# Crystals that contain silicon: calculated minimum optical phonon frequency, maximum zone-centre phonon frequency without LO shift and minimum direct gap

We compute the minimum optical phonon frequency, maximum zone-centre phonon frequency without LO shift and minimum direct gap of 12 crystals that contain silicon with WC, using SIESTA 5.4.2, and collect the results in the table below. We derive the mean atomic mass from each formula, independently of the calculations.

```
crystal,structure,min. optical phonon at Γ (cm⁻¹),"max. phonon at Γ, no LO shift (cm⁻¹)",mean atomic mass (u),minimum direct gap (eV)
ZnAu2SiS4,I-4,-34.72,481.56,77.0,0.785
SiGe,Pmma,90.24,485.99,50.4,0.559
Ca2SiO4,I4/mmm,204.39,756.18,24.6,5.096
Mg2SiO4,spinel,198.27,792.22,20.1,4.720
MgSiO3,R32,204.05,817.74,20.1,5.088
Cd2SiO4,I4/mmm,101.21,817.87,45.3,1.896
Hf2SiGeO8,I-4,137.14,837.85,48.8,4.434
TiSiO4,Cmmm,118.22,853.05,23.3,1.008
SiGeO4,Cmmm,140.66,868.75,27.5,2.521
Si3N4,I-43d,269.64,921.58,20.0,4.027
SiC,P3m1,164.40,928.51,20.0,2.820
Si3N4,P6_3/m,173.56,1040.25,20.0,4.248
```

The maximum zone-centre phonon frequency without LO shift ranges from 481.56 cm⁻¹ for ZnAu2SiS4 to 1040.25 cm⁻¹ for Si3N4 (P6_3/m). The mean atomic mass and the maximum zone-centre phonon frequency without LO shift run in opposite directions: where the mean atomic mass is higher, the maximum zone-centre phonon frequency without LO shift is usually lower. The trend does not hold for SiGeO4 and Mg2SiO4. Although the mean atomic mass of SiGeO4 is higher (27.5 u against 20.1 u), its maximum zone-centre phonon frequency without LO shift is higher (868.75 cm⁻¹ against 792.22 cm⁻¹). In this table, a negative frequency denotes an imaginary mode, and an imaginary mode shows that the structure is not stable in this form.